For 10 crystals of four elements, the density and effective electron mass were calculated with r2SCAN+D3(BJ) in VASP 6.6.1, and the results are collected in the table. The mean atomic mass in the table is not a result of the calculations but follows directly from the chemical formula.

| crystal | structure | density (g/cm³) | mean atomic mass (u) | electron mass (mₑ) |
|---|---|---|---|---|
| Bi6Te3Se4S2 | P-1 | 7.4 | 134.45 | 0.166 |
| CaSbAsO6 | P312 | 5.0 | 36.97 | 0.429 |
| HfSn2SeS5 | P3m1 | 5.2 | 72.80 | 0.495 |
| LiGeBO4 | I-4 | 3.7 | 22.05 | 0.588 |
| AgCSN | P2_1/m | 3.8 | 41.49 | 0.600 |
| Li2MgCdF6 | P4/mmm | 3.1 | 26.46 | 0.604 |
| AlGaBN3 | Cm | 4.5 | 24.92 | 0.622 |
| LiGeBSe4 | I-4 | 4.4 | 58.04 | 0.706 |
| TiN2O6F2 | P-3m1 | 2.9 | 19.08 | 0.960 |
| LiH3CO3 | Pna2_1 | 1.6 | 8.75 | 2.859 |

The largest effective electron mass in the table belongs to LiH3CO3 (2.859 mₑ), the smallest to Bi6Te3Se4S2 (0.166 mₑ). There is a tendency for the effective electron mass to be smaller where the density is higher. One counterexample is AlGaBN3, whose density of 4.5 g/cm³ is higher than that of LiGeBO4 (3.7 g/cm³), although its effective electron mass, 0.622 mₑ, is larger than the 0.588 mₑ of LiGeBO4. Grouping the table shows a mean effective electron mass of 1.209 mₑ among the 4 crystals that contain oxygen and of 0.532 mₑ among the remainder.